# A table of minimum direct gap and effective hole mass for crystals that contain silicon

Here we summarize SCAN calculations in VASP of the minimum direct gap and effective hole mass for 12 crystals that contain silicon. Structure relaxation had been done separately, with PBE. Note that the mean atomic mass comes from the formula alone, not from the calculations.

| crystal | minimum direct gap (eV) | hole mass (mₑ) | mean atomic mass (u) |
|---|---|---|---|
| Si2Ge3Sn (I-4m2) | 0.354 | 0.070 | 65 |
| Zr2HfSi3C6 (P31m) | 1.181 | 0.429 | 43 |
| Hf2Si3C5 (R3m) | 1.066 | 0.500 | 50 |
| Si4SnC5 (R3m) | 2.377 | 0.573 | 29 |
| Mg2SiSnN4 (I-4) | 2.735 | 1.091 | 31 |
| ZnSiN2 (Pna2_1) | 3.936 | 1.176 | 30 |
| HfTi2Si3C6 (P31m) | 1.391 | 1.253 | 36 |
| SiGeSn2O8 (Cmmm) | 1.630 | 1.446 | 39 |
| HfSi2GeO8 (P2/m) | 2.410 | 1.559 | 36 |
| ZrSi2GeO8 (P2/m) | 1.930 | 1.588 | 29 |
| HfSiO4 (I4_1md) | 3.735 | 1.812 | 45 |
| SiCO4 (I-4) | 7.782 | 3.617 | 17 |

The effective hole mass and the minimum direct gap tend to move in the same direction here, so crystals with a larger effective hole mass generally have a larger minimum direct gap. One exception is ZrSi2GeO8, with an effective hole mass of 1.588 mₑ and a minimum direct gap of 1.930 eV, compared with ZnSiN2, with an effective hole mass of 1.176 mₑ and a minimum direct gap of 3.936 eV. Its effective hole mass is larger, but its minimum direct gap is smaller. The minimum direct gap is largest for SiCO4, with 7.782 eV, and smallest for Si2Ge3Sn, with 0.354 eV.